Calculations with PBEsol in VASP 6.6.1 yield the band gap and mean nearest-neighbour distance of 12 crystals that contain magnesium, which the table collects.

| crystal | structure | band gap (eV) | mean nearest-neighbour distance (Å) |
|---|---|---|---|
| Mg2Zn2SiSnO8 | Imm2 | 1.85 | 1.877 |
| KMgNiIO6 | P312 | 1.22 | 2.037 |
| MgZnS2 | P-4m2 | 2.55 | 2.361 |
| MgSiAs2 | P3m1 | 0.00 | 2.381 |
| MgAg2SnS4 | I-4 | 0.69 | 2.446 |
| Mg2Hg3S5 | Imm2 | 0.69 | 2.476 |
| MgHgGe2As4 | I-4 | 0.00 | 2.490 |
| MgSc4MnSe8 | F-43m | 0.52 | 2.561 |
| MgCoTe4 | P2_1/c | 0.00 | 2.605 |
| MgCu2Ge | Heusler | 0.00 | 2.629 |
| YMgAl | P-62m | 0.00 | 2.913 |
| CaMg14W | P-6m2 | 0.00 | 3.007 |

Crystals with a larger mean nearest-neighbour distance tend to have a smaller band gap, though not without exception. Compare MgSc4MnSe8 and MgSiAs2: the first has the larger mean nearest-neighbour distance, 2.561 Å against 2.381 Å, but its band gap is larger, 0.52 eV against 0.00 eV. The mean nearest-neighbour distance ranges from 1.877 Å for Mg2Zn2SiSnO8 to 3.007 Å for CaMg14W.

Calculations of this kind do not show whether all of these crystals can be made, and some of them exist only on paper.